**Calculated maximum shift of a host atom, maximum atomic spin moment and outward shift of the neighbours of point defects in crystals that contain calcium**

For 9 point defects in crystals that contain calcium, the maximum shift of a host atom, maximum atomic spin moment and outward shift of the neighbours were calculated with PBEsol, using VASP 6.6.1, and are collected in the table that follows.

<table>
<tr><th>crystal</th><th>crystal structure</th><th>defect</th><th>max. shift of a host atom (Å)</th><th>max. spin moment of an atom (μB)</th><th>mean outward shift of neighbours (Å)</th></tr>
<tr><td>CaSnO3</td><td>R-3</td><td>Ca vacancy, cell of 29 atoms</td><td>0.23</td><td>0.30</td><td>0.2</td></tr>
<tr><td>CaMgO4</td><td>P2_1/c</td><td>Mg vacancy, cell of 23 atoms</td><td>0.29</td><td>0.20</td><td>0.2</td></tr>
<tr><td>CaNi2O4</td><td>I4_1/a</td><td>Ni vacancy, cell of 27 atoms</td><td>1.34</td><td>0.67</td><td>0.2</td></tr>
<tr><td>Ca6HfO8</td><td>Fm-3m</td><td>Ca vacancy, cell of 29 atoms</td><td>0.15</td><td>0.23</td><td>0.1</td></tr>
<tr><td>CsCaF3</td><td>cubic perovskite</td><td>Cs vacancy, cell of 34 atoms</td><td>0.14</td><td>0.05</td><td>0.1</td></tr>
<tr><td>CaLi2SiO4</td><td>I-42m</td><td>Ca vacancy, cell of 31 atoms</td><td>0.16</td><td>0.19</td><td>0.1</td></tr>
<tr><td>SrCaTi2O6</td><td>I-42m</td><td>Ti vacancy, cell of 39 atoms</td><td>0.21</td><td>0.36</td><td>0.1</td></tr>
<tr><td>K3Ca2SbO6</td><td>Fddd</td><td>K vacancy (site 2 of 2), cell of 23 atoms</td><td>0.19</td><td>0.14</td><td>0.1</td></tr>
<tr><td>CaMn2Sb2</td><td>P-3m1</td><td>Ca-on-Sb antisite, −2.4% biaxial strain in the (0001) plane, cell of 30 atoms</td><td>0.57</td><td>3.65</td><td>-0.3</td></tr>
</table>

The largest maximum shift of a host atom in the table belongs to the Ni vacancy in CaNi2O4 (1.34 Å), the smallest to the Cs vacancy in CsCaF3 (0.14 Å). A larger maximum shift of a host atom is generally accompanied by a larger maximum atomic spin moment in this table. Consider, as a counterexample, the Mg vacancy in CaMgO4 and the Ti vacancy in SrCaTi2O6. The maximum shift of a host atom is 0.29 Å for the Mg vacancy in CaMgO4 and 0.21 Å for the Ti vacancy in SrCaTi2O6, whereas the maximum atomic spin moment is 0.20 μB and 0.36 μB, so the maximum atomic spin moment of the Mg vacancy in CaMgO4 is smaller despite its larger maximum shift of a host atom.